For 12 point defects in crystals that contain oxygen, we calculated the maximum atomic spin moment and substitution energy with PBEsol, using VASP, and collect the results in the following table.

| crystal | crystal structure | defect | max. spin moment of an atom (μB) | substitution energy (eV) |
|---|---|---|---|---|
| IrO2 | P4_2/mnm | Cr-doped, cell of 24 atoms | 2.08 | −3.30 |
| Zn3CoO4 | Pm | Mg-doped, cell of 32 atoms | 2.39 | −2.45 |
| CoH4Cl2O2 | C2/m | Fe-doped, cell of 36 atoms | 3.62 | −0.45 |
| Rh2O3 | R-3c | Ni-doped, cell of 40 atoms | 1.04 | −0.30 |
| Hf2TiVO8 | Pm | F-doped, cell of 24 atoms | 1.49 | 0.23 |
| NbVIr2O8 | Pmmm | F-doped, cell of 24 atoms | 0.81 | 0.34 |
| CrBO3 | R-3c | Co-doped, cell of 40 atoms | 2.83 | 2.64 |
| MgVO3 | Cmcm | S-doped, cell of 40 atoms | 1.05 | 3.54 |
| Mg3Zn5O8 | Pm | N-doped, cell of 32 atoms | 0.31 | 4.49 |
| YAgO2 | P6_3/mmc | N-doped, cell of 32 atoms | 0.40 | 5.00 |
| Al3GaO6 | R3 | N-doped, cell of 40 atoms | 0.50 | 5.42 |
| MgZn3O4 | P3m1 | Ag-doped, cell of 32 atoms | 0.30 | 6.43 |

Looking down the table, one sees that the substitution energy mostly runs opposite to the maximum atomic spin moment: crystals with a larger maximum atomic spin moment usually have a lower substitution energy. The trend does not hold for Co-doped CrBO3 and Ni-doped Rh2O3. Although Co-doped CrBO3 has the larger maximum atomic spin moment of the two (2.83 μB against 1.04 μB), its substitution energy is higher than that of Ni-doped Rh2O3 (2.64 eV against −0.30 eV). The substitution energy is highest for Ag-doped MgZn3O4 (6.43 eV) and lowest for Cr-doped IrO2 (−3.30 eV).